Distance to the site's neighbours, change in volume per atom and substitution energy of point defects in crystals that contain copper

What follows is a table of distance to the site's neighbours, change in volume per atom and substitution energy for 10 point defects in crystals that contain copper, computed with r2SCAN in the unnamed plane-wave code.

| crystal | crystal structure | defect | mean distance to neighbours (Å) | change in volume (%) | substitution energy (eV) |
|---|---|---|---|---|---|
| ScInCu2O4 | P-3m1 | Cd-doped, −1% biaxial strain in the (0001) plane, cell of 32 atoms | 2.2584 | 0.266 | 2.0 |
| BaCu2O2 | I4_1/amd | Pb-doped, cell of 30 atoms | 2.4385 | 4.368 | 1.1 |
| Cu2ZnSnS4 | I-42m | Ca-doped, cell of 32 atoms | 2.6301 | 1.469 | -1.8 |
| CuAgHgSnS4 | I-4 | In-doped, cell of 32 atoms | 2.4754 | -0.083 | -0.3 |
| V3Cu2 | I4/mmm | Ni-doped, cell of 25 atoms | 2.6816 | -0.415 | -0.4 |
| LaInCu2 | Heusler | Pd-doped, cell of 32 atoms | 2.9918 | 0.474 | -0.8 |
| Cu4Pd | C2/m | Ni-doped, cell of 30 atoms | 2.5299 | -1.333 | 0.5 |
| ScInCu | P6_3/mmc | Y-doped, cell of 36 atoms | 3.1495 | 1.429 | 0.0 |
| Cu2GeS3 | Imm2 | Se-doped, cell of 30 atoms | 2.3826 | 1.129 | 0.4 |
| Cu2O | Pn-3m | Sb-doped, cell of 24 atoms | 2.2486 | 4.947 | 1.1 |

The highest substitution energy in the table belongs to Cd-doped ScInCu2O4 at 2.0 eV, and the lowest to Ca-doped Cu2ZnSnS4 at -1.8 eV. In general, a larger distance to the site's neighbours goes with a lower substitution energy in this table. Y-doped ScInCu goes against this: its distance to the site's neighbours is larger than that of Ca-doped Cu2ZnSnS4 (3.1495 Å against 2.6301 Å), yet its substitution energy is higher, 0.0 eV against -1.8 eV. Averaged over the 3 crystals that contain oxygen, the substitution energy is 1.4 eV, compared with -0.3 eV for the rest.

The defects are neutral, and their energies are for atoms exchanged with the pure elements.